Below are the elastic constant C44 and minimum optical phonon frequency of 13 crystals of space group P3m1 that contain nitrogen. They were calculated with MACE-MPA-0. The program was MACE.

```
crystal     C44 (GPa)  min. optical phonon at Γ (cm⁻¹)
HfTiCN           93.0                              176
Ti2MnCN2        144.4                              117
TaGaN2           40.8                              104
VFe2N3           29.5                               68
TiCr3Mo4N8      150.6                               61
GaInBN3          35.9                               60
Al3In2BN6        44.3                               55
GaIn3As2N2       26.8                               47
ScGa4InN6        33.4                               45
In3AsPN          21.3                               44
AlGa2AsN2        40.0                               43
Al3In3P4N2       30.7                               40
AlGa3SbN3        11.4                               39
```

Where the minimum optical phonon frequency is higher, the elastic constant C44 is usually higher too. Compare VFe2N3 with AlGa2AsN2. The minimum optical phonon frequency is higher for VFe2N3 (68 cm⁻¹ against 43 cm⁻¹). The elastic constant C44 is lower for VFe2N3 (29.5 GPa against 40.0 GPa). This runs against the tendency. No crystal in the table has an elastic constant C44 above that of TiCr3Mo4N8, which is 150.6 GPa. None has an elastic constant C44 below that of AlGa3SbN3, which is 11.4 GPa.